This page collects 7 crystals of four elements together with their band gaps, which we calculated with LDA using the unnamed plane-wave code. While the other values are calculated, the mean atomic mass is read off from the composition given by the formula.

\begin{tabular}{lrr}
\hline
crystal & band gap (eV) & mean atomic mass (u) \\
\hline
KCSN (Pbcm) & 3.70 & 24.29 \\
BaScO2F (P4/mmm) & 3.13 & 46.66 \\
SrLiAl3N4 (P-1) & 2.84 & 25.73 \\
LiZnPS4 (I-4) & 2.56 & 33.08 \\
Sr2TaNO3 (Immm) & 0.48 & 59.74 \\
ZnCu2GeS4 (I-42m) & 0.46 & 49.17 \\
LaRuAsO (P4/nmm) & 0.00 & 82.73 \\
\hline
\end{tabular}

Of all the crystals in the table, KCSN has the largest band gap at 3.70 eV, while LaRuAsO has the smallest at 0.00 eV. Sorting the table by band gap shows the mean atomic mass mostly falling, so crystals with a larger band gap usually have a lower mean atomic mass. BaScO2F and SrLiAl3N4 break the pattern: BaScO2F has the larger band gap of the two (3.13 eV versus 2.84 eV), and still its mean atomic mass (46.66 u) is higher than that of SrLiAl3N4 (25.73 u).